This table reports the maximum gap near the Fermi level and outward shift of the neighbours of 8 point defects in crystals that contain iodine, calculated with PBE using VASP 6.6.1.

| crystal | crystal structure | defect | max. gap near the Fermi level (eV) | mean outward shift of neighbours (Å) |
|---|---|---|---|---|
| Cs2SnI6 | Fm-3m | Cs vacancy, cell of 35 atoms | 0.252 | 0.1 |
| Ca3PI3 | Pm-3m | I vacancy, cell of 27 atoms | 0.708 | -0.1 |
| CsCu2I3 | Cmcm | I vacancy (4-fold site), cell of 23 atoms | 1.648 | -0.2 |
| Li2ICl | R-3m | I vacancy, cell of 27 atoms | 2.030 | -0.4 |
| Tl3ICl2 | P-6m2 | Tl vacancy (7-fold site), cell of 23 atoms | 2.355 | 0.0 |
| LiIO3 | P6_3 | Li-on-I antisite, cell of 30 atoms | 2.391 | 0.3 |
| KTlI2 | P4/mmm | K-on-Tl antisite, cell of 32 atoms | 2.639 | 0.0 |
| RbI | rock salt | I vacancy, cell of 31 atoms | 3.188 | 0.0 |

Of all entries, the Cs vacancy in Cs2SnI6 has the smallest maximum gap near the Fermi level at 0.252 eV, whereas the I vacancy in RbI reaches 3.188 eV, the largest maximum gap near the Fermi level listed. No clear relation between the outward shift of the neighbours and the maximum gap near the Fermi level is apparent in this table.